### Values of defect formation energy and gap between filled and empty levels for point defects in crystals that contain oxygen

Calculated defect formation energy and gap between filled and empty levels are given here for 13 point defects in crystals that contain oxygen. The method is r2SCAN, and the program is the unnamed code.

\begin{tabular}{lrrrr}
\hline
crystal & crystal structure & defect & defect formation energy (eV) & gap between filled and empty levels (eV) \\
\hline
Ti2ZnCdO6 & R3 & Zn-on-Cd antisite, cell of 40 atoms & -0.40 & 3.6 \\
SiGeSn2O8 & P2 & Sn-on-Ge antisite, cell of 48 atoms & 0.53 & 3.0 \\
SrMoO4 & I4\_1/a & O interstitial, cell of 25 atoms & 1.38 & 3.5 \\
MgO & rock salt & O vacancy, cell of 53 atoms & 1.46 & 3.2 \\
Cd2SnO4 & Pbam & Ti interstitial, cell of 29 atoms & 1.84 & 0.1 \\
HfSiO4 & Pmn2\_1 & O interstitial, cell of 49 atoms & 2.06 & 3.4 \\
SiO2 & P4\_2/mnm & O vacancy, cell of 23 atoms & 2.59 & 4.3 \\
In2O3 & Pbca & In vacancy (site 1 of 2), cell of 39 atoms & 4.91 & 0.1 \\
Li3BiO4 & P2/c & Li vacancy (site 2 of 3), cell of 31 atoms & 5.29 & 0.0 \\
MgZnO2 & P3m1 & Zn vacancy (site 3 of 3), cell of 47 atoms & 5.41 & 0.0 \\
GaInCu2O4 & P-3m1 & Ga vacancy, cell of 31 atoms & 6.69 & 0.0 \\
Sr4SnO6 & R-3c & Sr vacancy (6-fold site), cell of 43 atoms & 7.76 & 0.0 \\
SrHfO3 & Pnma & Sr vacancy, cell of 39 atoms & 9.75 & 0.0 \\
\hline
\end{tabular}

In the table, 3 crystals contain silicon. Their mean gap between filled and empty levels is 3.6 eV, against 1.1 eV for the rest. Where the defect formation energy is higher, the gap between filled and empty levels is usually smaller. Compare the O vacancy in SiO2 with the Sn-on-Ge antisite in SiGeSn2O8. The defect formation energy of the O vacancy in SiO2 is higher: 2.59 eV against 0.53 eV. The gap between filled and empty levels of the O vacancy in SiO2 is larger: 4.3 eV against 3.0 eV.

No charged defects are considered. The energies assume atoms are exchanged with the pure elements.